# Crystals that contain titanium: mean nearest-neighbour distance, product of resistivity and mean free path, formation energy and Drude plasma energy

For each of 8 crystals that contain titanium, the table shows the mean nearest-neighbour distance, product of resistivity and mean free path, formation energy and Drude plasma energy. These are calculated values (PBE, VASP).

```
crystal    structure  mean nearest-neighbour distance (Å)  resistivity × mean free path (×10⁻¹⁶ Ω m²)  formation energy (eV/atom)  Drude plasma energy (eV)
Hf2TiCN2        Imm2                                 2.22                                         9.7                     −1.5174                       6.1
TiSi2           Cmcm                                 2.50                                        24.6                     −0.5632                       3.1
TiNi3     Cu3Au type                                 2.55                                        32.6                     −0.4718                       2.5
TiMoC            R3m                                 2.11                                        13.7                     −0.4443                       3.3
TiCoCuPd        P4mm                                 2.55                                        21.9                     −0.3188                       2.9
TiAl            Amm2                                 2.74                                        20.4                     −0.2710                       2.3
TiTaCuRu        P4mm                                 2.66                                        20.0                     −0.2455                       3.3
TiCu2Ag      Heusler                                 2.66                                        10.8                      0.0101                       4.1
```

The formation energy is highest for TiCu2Ag (0.0101 eV/atom) and lowest for Hf2TiCN2 (−1.5174 eV/atom). Ordering the crystals by rising formation energy puts them roughly in order of rising mean nearest-neighbour distance too. TiMoC and TiSi2 go against this. TiMoC has the higher formation energy (−0.4443 eV/atom against −0.5632 eV/atom), yet its mean nearest-neighbour distance is smaller (2.11 Å against 2.50 Å). The mean formation energy is −0.1847 eV/atom among the 3 crystals that contain copper and −0.6535 eV/atom among the others.